# Band gap and mean nearest-neighbour distance of sheets that contain antimony

The following table contains calculated band gap and mean nearest-neighbour distance for 9 sheets that contain antimony. The calculations used PBE+D3(BJ) as implemented in GPAW.

| crystal | form | band gap (eV) | mean nearest-neighbour distance (Å) |
|---|---|---|---|
| InSbTe3 | single layer | 0.28 | 2.9673 |
| BiSbSe2I2 | 2 layers | 1.40 | 2.8510 |
| InSb3Te3Se3 | 2 layers | 0.18 | 2.8493 |
| SbAsTe2S | single layer | 0.84 | 2.8237 |
| LiSbSe2 | 2 layers | 0.00 | 2.6743 |
| YBi2SbS6 | 2 layers | 0.84 | 2.6721 |
| SrSbSe3 | single layer | 1.37 | 2.6415 |
| InBi2SbS6 | 2 layers | 1.00 | 2.5667 |
| NbSbC2 | turned 180°, Sb over C | 0.38 | 2.0899 |

Of the crystals listed, InSbTe3 has the largest mean nearest-neighbour distance (2.9673 Å) and NbSbC2 the smallest (2.0899 Å). In this table the band gap and the mean nearest-neighbour distance show no clear relation.